This table gives the densities of 9 crystals of space group P6_3/mmc as calculated with RPBE in GPAW 26.7.0. The column of mean atomic mass comes from the formula, not from the calculations.

\begin{tabular}{lrr}
\hline
crystal & mean atomic mass (u) & density (g/cm³) \\
\hline
C & 12 & 3.443 \\
MnNiGe & 62 & 7.872 \\
NbC & 52 & 6.524 \\
Li3P & 13 & 1.407 \\
TiGe & 60 & 4.500 \\
Ge & 73 & 4.902 \\
Li3Sb & 36 & 2.887 \\
TaGe & 127 & 9.267 \\
SrAuAs & 120 & 7.503 \\
\hline
\end{tabular}

The density and the mean atomic mass move mostly in the same direction: a higher density usually goes with a higher mean atomic mass. The density of C is higher than that of Li3P, 3.443 g/cm³ compared with 1.407 g/cm³, and still its mean atomic mass is lower: 12 u for C, 13 u for Li3P.

Density is the mean atomic mass divided by the volume per atom. For Li3P the heavier atoms are outweighed by the larger volume, 15.3 Å³ compared with 5.8 Å³ for C, so Li3P ends up less dense. In the density column, the top value is found for TaGe and the bottom value for Li3P, 9.267 g/cm³ and 1.407 g/cm³ respectively. Averaged over the 4 crystals that contain germanium, the density is 6.635 g/cm³, and over the remaining ones it is 4.353 g/cm³.